r2SCAN+rVV10 calculations in VASP 6.6.1 give the band gaps of the 9 crystals that contain oxygen listed here. These calculations use structures previously relaxed with r2SCAN. The mean atomic mass follows directly from each formula.

| crystal | mean atomic mass (u) | band gap (eV) |
|---|---|---|
| AlPO4 (P6_422) | 20.3 | 6.13 |
| BaTiO3 (P4mm) | 46.6 | 2.24 |
| Ta2O5 (Pmmn) | 63.1 | 2.74 |
| AlMoO4 (Cmmm) | 31.2 | 0.00 |
| WO3 (P4/ncc) | 58.0 | 1.52 |
| SrTiAl2O6 (I-42m) | 28.5 | 1.66 |
| TaRuPb2O6 (P4/mmm) | 79.2 | 0.00 |
| InCuSi2O6 (R3) | 33.1 | 0.61 |
| Hf3SnO8 (P2) | 65.2 | 4.35 |

In this table, band gap and mean atomic mass show no clear relation.